For 10 films that contain bromine, the ionisation energy and minimum direct gap were calculated with HSE06@PBE, using GPAW, and are listed below. The geometries had been relaxed with r2SCAN before the present calculations.

```
crystal        crystal structure    film  ionisation energy (eV)  minimum direct gap (eV)
Cs2PtBr6(110)              Fm-3m  11.3 Å                   7.130                    2.417
K5Br2Cl3(100)               C2/m   6.6 Å                   6.312                    4.436
CsAuBr3(100)              I4/mmm  11.5 Å                   6.709                    1.662
AgBr(001)              rock salt  14.2 Å                   6.350                    3.484
CdBiS2Br(100)               C2/m  13.3 Å                   5.743                    1.784
MgInBr3(001)                Pnma  15.1 Å                   6.151                    2.920
Cs2IBr(110)               P4/mmm   9.3 Å                   5.784                    4.501
Rb2SnBr6(111)              Fm-3m   6.1 Å                   7.198                    2.847
Ca2BrN(11-20)               R-3m   3.7 Å                   3.682                    1.967
SrHBr(100)                P4/nmm   8.4 Å                   6.135                    4.840
```

Of all entries, SrHBr(100) has the largest minimum direct gap (4.840 eV) and CsAuBr3(100) the smallest minimum direct gap (1.662 eV). Within this table, knowing the ionisation energy of a crystal does not indicate its minimum direct gap. The ionisation energy of CdBiS2Br(100), 5.743 eV, is close to that of Cs2IBr(110), 5.784 eV. Their minimum direct gaps differ clearly: 1.784 eV against 4.501 eV.